# Table of formation energy, density and mean nearest-neighbour distance for crystals that contain aluminium

I calculated the formation energy, density and mean nearest-neighbour distance of 11 crystals that contain aluminium with SevenNet-l3i5, using SevenNet 0.13.0, and collected the results in the following table. The mean atomic mass followed from the formula and was therefore not one of the calculated results.

| crystal | mean atomic mass (u) | formation energy (eV/atom) | density (g/cm³) | mean nearest-neighbour distance (Å) |
|---|---|---|---|---|
| AlGaB2P4 (Pmm2) | 30.3 | 0.225 | 3.0 | 2.1758 |
| V3Al3N8 (P-6) | 24.7 | -0.898 | 3.2 | 1.7973 |
| TiAl (CsCl type) | 37.4 | -0.328 | 3.8 | 2.7583 |
| LiZr2AlO6 (Pmm2) | 31.2 | -2.763 | 3.9 | 1.9949 |
| Al2Ga (C2/m) | 41.2 | 0.020 | 4.0 | 2.8263 |
| Al4Ga8C3 (C2) | 46.8 | 0.204 | 4.0 | 2.0790 |
| MgAl2Se4 (spinel) | 56.3 | -0.953 | 4.1 | 2.5728 |
| Al2PbO4 (Ama2) | 46.5 | -2.504 | 5.2 | 1.8496 |
| LaY2AlO6 (P3m1) | 44.0 | -3.079 | 5.5 | 2.1977 |
| LiAl2Hg2 (P4/nmm) | 92.4 | -0.030 | 7.1 | 2.7371 |
| Hf3Al3C5 (P6_3/mmc) | 61.5 | -0.651 | 8.5 | 2.1351 |

The highest density in the table was found for Hf3Al3C5, at 8.5 g/cm³, while the lowest density was that of AlGaB2P4, at 3.0 g/cm³. Crystals with a higher mean atomic mass tended to have a higher density as well. An exception to this was Al4Ga8C3: its mean atomic mass (46.8 u) was higher than that of LaY2AlO6 (44.0 u), but its density (4.0 g/cm³) was lower than that of LaY2AlO6 (5.5 g/cm³). The atoms of Al4Ga8C3 took up more room than those of LaY2AlO6 (19.424 Å³ against 13.368 Å³ per atom), which made Al4Ga8C3 less dense even though its atoms were heavier. For the 3 crystals that contain gallium, the mean density came to 3.7 g/cm³, compared with 5.2 g/cm³ for all the others.